Band gap and volume per atom for a set of crystals that contain sodium

Each of the 8 crystals that contain sodium below was calculated with WC in GPAW 26.7.0, and the table gives the resulting band gap and volume per atom.

\begin{tabular}{lrrr}
\hline
crystal & structure & band gap (eV) & volume per atom (Å³) \\
\hline
NaZn2TlF6 & Pmm2 & 3.689 & 13.3 \\
Na2PtSi2 & P-3m1 & 0.000 & 28.8 \\
NaTaO3 & R3c & 2.694 & 11.9 \\
K2Na2Br2O & I4/mmm & 1.216 & 27.8 \\
NaN3 & R-3m & 4.074 & 14.6 \\
K3NaTe2O6 & P-3 & 3.527 & 18.1 \\
NaH & rock salt & 3.659 & 13.8 \\
NaCdCl3 & cubic perovskite & 1.728 & 26.9 \\
\hline
\end{tabular}

The largest volume per atom in the set belongs to Na2PtSi2 at 28.8 Å³, the smallest to NaTaO3 at 11.9 Å³. On the whole, the volume per atom falls as the band gap rises: where the band gap is larger, the volume per atom tends to be smaller. Compare NaN3 and NaTaO3: the band gap is 4.074 eV for NaN3 and 2.694 eV for NaTaO3, while the volume per atom is 14.6 Å³ and 11.9 Å³. So here the larger band gap goes with the larger volume per atom.